# Table of surface energy and mean nearest-neighbour distance for films with (11-20) faces that contain carbon

For this exercise we computed the surface energy and mean nearest-neighbour distance of 8 films with (11-20) faces that contain carbon with SevenNet-l3i5, using SevenNet 0.13.0, and collected the results in the following table.

\begin{tabular}{lrrrr}
\hline
crystal & crystal structure & film & surface energy (J/m²) & mean nearest-neighbour distance (Å) \\
\hline
La2CCl(11-20) & R-3m & 3.8 Å & 0.348 & 2.522 \\
Si3Ge3Sn2C2(11-20) & R3m & 5.6 Å & 0.414 & 2.138 \\
SiC3(11-20) & R3m & 5.7 Å & 0.417 & 1.529 \\
Si2Ge3C3(11-20) & P3m1 & 8.2 Å & 0.635 & 1.931 \\
TaSiC2(11-20) & P3m1 & 4.8 Å & 1.699 & 1.899 \\
Ti2VCN2(11-20) & P3m1 & 5.9 Å & 2.496 & 1.942 \\
TiTaCN(11-20) & R3m & 7.7 Å & 2.576 & 2.085 \\
HfWC(11-20) & P3m1 & 4.7 Å & 3.009 & 2.115 \\
\hline
\end{tabular}

Knowing the surface energy of a crystal here tells you little about its mean nearest-neighbour distance, since the two show no clear connection. Compare Si3Ge3Sn2C2(11-20) and SiC3(11-20): their surface energy is almost the same (0.414 J/m² and 0.417 J/m²), but their mean nearest-neighbour distance clearly differs, 2.138 Å against 1.529 Å.